Density and volume per atom for a set of crystals that contain oxygen

The table lists density and volume per atom for 11 crystals that contain oxygen. All values were calculated with SevenNet-l3i5 in SevenNet 0.13.0.

```
crystal              structure  density (g/cm³)  volume per atom (Å³)
SiCO4                   C222_1            2.658                 10.84
InNi2SbO6                   R3            6.504                 11.49
ScZn2GaIn2O8                Pm            5.676                 12.60
Si3CO8                      P3            2.276                 13.63
Ba2NbFeO6                Fm-3m            6.232                 13.84
HfPbO3                    Imma           10.168                 14.16
ZrSnPb2O6                 Amm2            8.132                 14.71
BaBiO3        cubic perovskite            7.552                 17.34
TaNb2AsO10                P4mm            3.948                 18.08
LaTaPb2O6                 Amm2            7.391                 18.65
TiO2                    P6_422            2.187                 20.21
```

For these crystals, the density and the volume per atom appear unrelated. The relation used here is simple. Density is the mean atomic mass in u divided by the volume per atom in Å³, times 1.6605 for g/cm³. The volume per atom ranges from 10.84 Å³ for SiCO4 to 20.21 Å³ for TiO2.